Calculated values of maximum zone-centre phonon frequency without LO shift, minimum direct gap, mean nearest-neighbour distance and lattice parameter c are given for 13 crystals of space group Pmm2 that contain oxygen. All calculations were carried out in the unnamed plane-wave code at the r2SCAN level.

| crystal | max. phonon at Γ, no LO shift (cm⁻¹) | minimum direct gap (eV) | mean nearest-neighbour distance (Å) | c (Å) |
|---|---|---|---|---|
| W3MoO12 | 1046.3 | 0.685 | 1.81 | 3.9998 |
| Ba2SrTi3O9 | 750.5 | 2.712 | 2.08 | 4.0448 |
| Ca2TiSnO6 | 816.2 | 3.699 | 2.02 | 4.0796 |
| SrTiSnPbO6 | 784.9 | 3.159 | 2.07 | 4.1002 |
| Ba2HfTiO6 | 712.3 | 3.133 | 2.14 | 4.1582 |
| BaZr2PbO6 | 709.4 | 4.076 | 2.19 | 4.2213 |
| ZrHf2Pb3O9 | 728.3 | 3.091 | 2.13 | 4.2329 |
| ZrTiPb2O6 | 728.9 | 2.725 | 2.03 | 4.3247 |
| ZrTi2Pb3O9 | 734.6 | 2.663 | 2.02 | 4.3677 |
| ZrTiSn2O6 | 793.0 | 1.821 | 1.99 | 4.4724 |
| Sr2TaBiO6 | 787.4 | 2.526 | 2.09 | 5.4166 |
| Ba2TaBiO6 | 786.0 | 2.659 | 2.13 | 5.4329 |
| Ca2TaBiO6 | 808.4 | 2.372 | 2.05 | 5.4414 |

When the crystals are compared in pairs, the one with the larger mean nearest-neighbour distance usually has the lower maximum zone-centre phonon frequency without LO shift. A counterexample is Sr2TaBiO6, whose mean nearest-neighbour distance (2.09 Å) is larger than that of ZrTiPb2O6 (2.03 Å) but whose maximum zone-centre phonon frequency without LO shift (787.4 cm⁻¹) is higher than the value for ZrTiPb2O6 (728.9 cm⁻¹). Descending the group for the exchanged element (Ca2TaBiO6 808.4 cm⁻¹, Sr2TaBiO6 787.4 cm⁻¹, Ba2TaBiO6 786.0 cm⁻¹), each step lowers the maximum zone-centre phonon frequency without LO shift. The lowest maximum zone-centre phonon frequency without LO shift was calculated for BaZr2PbO6, 709.4 cm⁻¹, whereas W3MoO12 reaches the highest maximum zone-centre phonon frequency without LO shift in the set, 1046.3 cm⁻¹. Averaged over the 5 crystals that contain lead, the maximum zone-centre phonon frequency without LO shift is 737.2 cm⁻¹. For the remaining crystals the mean is 812.5 cm⁻¹.